The table below lists the density of states near the Fermi level and density of 6 crystals of space group I4/mmm, calculated with PBEsol in Quantum ESPRESSO. From the formula alone follows the mean atomic mass, so this column is not a calculated result.

<table>
<tr><th>crystal</th><th>DOS within 0.2 eV of the Fermi level (states/eV per atom)</th><th>mean atomic mass (u)</th><th>density (g/cm³)</th></tr>
<tr><td>Hf2VC3</td><td>0.37</td><td>73.99</td><td>10.99</td></tr>
<tr><td>Nb7Mo</td><td>1.27</td><td>93.29</td><td>9.01</td></tr>
<tr><td>V8Cr</td><td>1.58</td><td>51.06</td><td>6.67</td></tr>
<tr><td>CaHg2Sb2</td><td>0.47</td><td>136.96</td><td>8.14</td></tr>
<tr><td>Ba2RuO4</td><td>0.57</td><td>62.82</td><td>7.03</td></tr>
<tr><td>NbW2</td><td>0.39</td><td>153.53</td><td>15.74</td></tr>
</table>

- Crystals with a higher mean atomic mass mostly have a higher density as well.
- Compared with Hf2VC3, CaHg2Sb2 has the higher mean atomic mass (136.96 u against 73.99 u), but its density, 8.14 g/cm³, is lower than the 10.99 g/cm³ of Hf2VC3.
- With a volume per atom of 27.9 Å³, against 11.2 Å³ for Hf2VC3, CaHg2Sb2 ends up less dense even though its atoms weigh more.